## Crystals of space group P-4m2: mean nearest-neighbour distance, minimum direct gap and density

The rows hold 19 crystals of space group P-4m2. Their mean nearest-neighbour distance, minimum direct gap and density are calculated values, obtained with revPBE in GPAW. Mean atomic mass comes from the formula alone, not from the calculations.

<table>
<tr><th>crystal</th><th>mean nearest-neighbour distance (Å)</th><th>mean atomic mass (u)</th><th>minimum direct gap (eV)</th><th>density (g/cm³)</th></tr>
<tr><td>Al2SbAs</td><td>2.5735</td><td>63</td><td>0.741</td><td>3.8</td></tr>
<tr><td>HfSnO4</td><td>2.0604</td><td>60</td><td>1.859</td><td>8.4</td></tr>
<tr><td>Si11Ge</td><td>2.3870</td><td>32</td><td>0.723</td><td>2.5</td></tr>
<tr><td>ZrHfO4</td><td>2.0801</td><td>56</td><td>4.328</td><td>8.0</td></tr>
<tr><td>ZrSnO4</td><td>2.0546</td><td>46</td><td>1.919</td><td>6.3</td></tr>
<tr><td>GeSnO4</td><td>1.9394</td><td>43</td><td>0.669</td><td>6.2</td></tr>
<tr><td>Si3Ge</td><td>2.4008</td><td>39</td><td>0.755</td><td>3.0</td></tr>
<tr><td>Si5Ge6Sn</td><td>2.4705</td><td>58</td><td>0.414</td><td>4.1</td></tr>
<tr><td>LiInTe2</td><td>2.8195</td><td>94</td><td>0.855</td><td>4.5</td></tr>
<tr><td>Cd2TeSe</td><td>2.7671</td><td>108</td><td>0.475</td><td>5.3</td></tr>
<tr><td>InAlSb2</td><td>2.7631</td><td>96</td><td>0.265</td><td>4.8</td></tr>
<tr><td>TiGeO4</td><td>1.8643</td><td>31</td><td>1.972</td><td>4.8</td></tr>
<tr><td>GaAlN2</td><td>1.9413</td><td>31</td><td>2.465</td><td>4.5</td></tr>
<tr><td>GaBAs2</td><td>2.2522</td><td>58</td><td>0.564</td><td>5.1</td></tr>
<tr><td>AlBAs2</td><td>2.2495</td><td>47</td><td>0.723</td><td>4.1</td></tr>
<tr><td>GaAlP2</td><td>2.4011</td><td>40</td><td>1.801</td><td>3.1</td></tr>
<tr><td>ScGaN2</td><td>2.0538</td><td>36</td><td>2.558</td><td>4.3</td></tr>
<tr><td>Al2AsP</td><td>2.4323</td><td>40</td><td>1.574</td><td>2.9</td></tr>
<tr><td>ZrGeO4</td><td>1.9624</td><td>38</td><td>0.979</td><td>5.6</td></tr>
</table>

Mean atomic mass and mean nearest-neighbour distance go together, as a rule. A higher mean atomic mass mostly comes with a larger mean nearest-neighbour distance. HfSnO4 breaks the tendency. With 60 u, its mean atomic mass is higher than the 40 u of Al2AsP. Its mean nearest-neighbour distance of 2.0604 Å is smaller than the 2.4323 Å of Al2AsP. At the top for mean nearest-neighbour distance stands LiInTe2, with 2.8195 Å. At the bottom stands TiGeO4, with 1.8643 Å.